Crystals of two elements and their computed densities of states near the Fermi level

We computed densities of states near the Fermi level with LDA in FLEUR for 8 crystals of two elements, and the table gives the results. For the structures, we relied on a prior relaxation with r2SCAN+rVV10. The mean atomic mass column is not a result of the calculations but follows from the formula.

| crystal | structure | DOS within 0.2 eV of the Fermi level (states/eV per atom) | mean atomic mass (u) |
|---|---|---|---|
| VCl3 | R-3 | 1.0 | 39.32 |
| VS2 | P6_3/mmc | 0.9 | 38.35 |
| VS2 | P6_3mc | 0.8 | 38.35 |
| ReTe2 | P6_3/mmc | 0.8 | 147.14 |
| CuO | Cmce | 0.8 | 39.77 |
| MoS2 | R-3m | 0.5 | 53.36 |
| PtTe2 | CdI2 type | 0.4 | 150.09 |
| SnO | P4/nmm | 0.0 | 67.35 |

For most of these crystals, a higher mean atomic mass goes along with a lower density of states near the Fermi level. The tendency does not hold for ReTe2 compared with MoS2. Although the mean atomic mass of ReTe2 is higher, at 147.14 u against 53.36 u, its density of states near the Fermi level of 0.8 states/eV per atom is higher than the 0.5 states/eV per atom of MoS2. The highest density of states near the Fermi level in the table belongs to VCl3 (1.0 states/eV per atom), the lowest to SnO (0.0 states/eV per atom).